We calculated the density of states near the Fermi level, mean nearest-neighbour distance and work function of 7 films with (0001) faces that contain copper with PBEsol, using VASP 6.6.1. The results are collected in the table.

<table>
<tr><th>crystal</th><th>crystal structure</th><th>film</th><th>DOS within 0.2 eV of the Fermi level (states/eV per atom)</th><th>mean nearest-neighbour distance (Å)</th><th>work function (eV)</th></tr>
<tr><td>Al3Cu2(0001)</td><td>–</td><td>10 Å, Al at the surface</td><td>0.4</td><td>2.4873</td><td>4.3</td></tr>
<tr><td>Cu2Ag3(0001)</td><td>–</td><td>12 Å, Cu at the surface</td><td>0.3</td><td>2.6823</td><td>4.6</td></tr>
<tr><td>Cu(0001)</td><td>P6_3/mmc</td><td>4.1 Å</td><td>0.4</td><td>2.5061</td><td>4.8</td></tr>
<tr><td>Cu3Au2(0001)</td><td>–</td><td>10 Å, Au at the surface</td><td>0.3</td><td>2.5145</td><td>5.0</td></tr>
<tr><td>Ni2Cu(0001)</td><td>–</td><td>12 Å, Cu at the surface</td><td>1.4</td><td>2.4440</td><td>5.1</td></tr>
<tr><td>CoNiCu(0001)</td><td>–</td><td>12 Å, Cu at the surface</td><td>1.1</td><td>2.4306</td><td>5.1</td></tr>
<tr><td>Co2Cu3(0001)</td><td>–</td><td>10 Å, Co at the surface</td><td>0.9</td><td>2.4985</td><td>5.3</td></tr>
</table>

Cu(0001) and Co2Cu3(0001) were close in mean nearest-neighbour distance, at 2.5061 Å and 2.4985 Å, yet far apart in density of states near the Fermi level, at 0.4 states/eV per atom and 0.9 states/eV per atom. The mean nearest-neighbour distance and the density of states near the Fermi level mostly moved in opposite directions: where the mean nearest-neighbour distance was larger, the density of states near the Fermi level was usually lower. An exception to this was found in Ni2Cu(0001) compared with CoNiCu(0001): 2.4440 Å against 2.4306 Å for the mean nearest-neighbour distance, which is larger for Ni2Cu(0001), but 1.4 states/eV per atom against 1.1 states/eV per atom for the density of states near the Fermi level, which is higher for Ni2Cu(0001).